# Films with (100) faces: calculated electron affinity, minimum direct gap and ionisation energy

For 10 films with (100) faces, the electron affinity, minimum direct gap and ionisation energy were calculated with PW91 using GPAW, and the results are given below. A prior relaxation with PBE provided the crystal structures for these calculations.

```
crystal,crystal structure,film,electron affinity (eV),minimum direct gap (eV),ionisation energy (eV)
Cu3I2Br(100),Imm2,4.2 Å,2.33,1.68,4.004
Pb3TeSe2(100),Immm,4.5 Å,3.32,1.27,4.518
HfO2(100),P4_2/nmc,5.4 Å,2.40,2.56,4.957
GaIn2As2P(100),Imm2,8.4 Å,4.06,0.98,5.037
GaInAsP(100),Pmn2_1,8.3 Å,3.98,1.23,5.210
Ga5AsP4(100),Imm2,7.9 Å,4.07,1.28,5.349
Al3Ga2As2P3(100),Imm2,4.0 Å,3.69,2.06,5.756
Ta2O5(100),Cmmm,5.8 Å,4.13,2.55,6.170
SnO2(100),Pbcn,7.2 Å,6.70,1.20,7.817
SiGeO4(100),Cmmm,12.3 Å,5.55,2.55,8.099
```

The ionisation energy ranges from 4.004 eV for Cu3I2Br(100) to 8.099 eV for SiGeO4(100). As a tendency, the electron affinity grows with the ionisation energy across these crystals. Against this tendency, Al3Ga2As2P3(100) combines a higher ionisation energy than GaIn2As2P(100) (5.756 eV against 5.037 eV) with an electron affinity that is smaller (3.69 eV against 4.06 eV). Averaged over the 4 crystals that contain oxygen, the ionisation energy is 6.761 eV, compared with 4.979 eV for the rest.